This table holds 11 point defects in crystals that contain cobalt. For each one it gives the change in volume per atom and distance to the site's neighbours, as calculated with CHGNet 0.3.0 in the chgnet package.

| crystal | crystal structure | defect | change in volume (%) | mean distance to neighbours (Å) |
|---|---|---|---|---|
| CoNi3Si8 | Cmmm | 12.5% As | 2.56 | 2.6178 |
| Co3RuSi4 | R3 | Zn-doped, cell of 32 atoms | 1.75 | 2.6478 |
| FeCoB2 | I-4m2 | 25% Cu | 1.64 | 2.2245 |
| V3Co | Pm-3n | 12.5% Ga | 1.33 | 2.6498 |
| Fe3Co4Ni5 | Amm2 | Ru-doped, cell of 24 atoms | 1.25 | 2.5277 |
| Co | hcp | 6.25% Ti | 0.64 | 2.5357 |
| Mn2FeCo3Ni6 | Pmm2 | 8.33% Li | 0.33 | 2.5214 |
| MnCo2Ge | Heusler | 6.25% Ni | 0.04 | 2.5044 |
| FeCo2B | Pnma | 25% Mn | -0.19 | 2.1454 |
| CoNiSi | half-Heusler | Mn-doped, cell of 24 atoms | -0.22 | 2.2930 |
| CoPdO2 | R-3m | 25% Fe | -0.55 | 1.9805 |

Crystals with a larger change in volume per atom mostly have a larger distance to the site's neighbours as well. There are exceptions. Co with 6.25% Ti and FeCoB2 with 25% Cu are a counterexample. With 1.64 % against 0.64 %, FeCoB2 with 25% Cu has the larger change in volume per atom. But its distance to the site's neighbours is smaller: 2.2245 Å, against 2.5357 Å for Co with 6.25% Ti. The change in volume per atom is largest for CoNi3Si8 with 12.5% As (2.56 %) and smallest for CoPdO2 with 25% Fe (-0.55 %).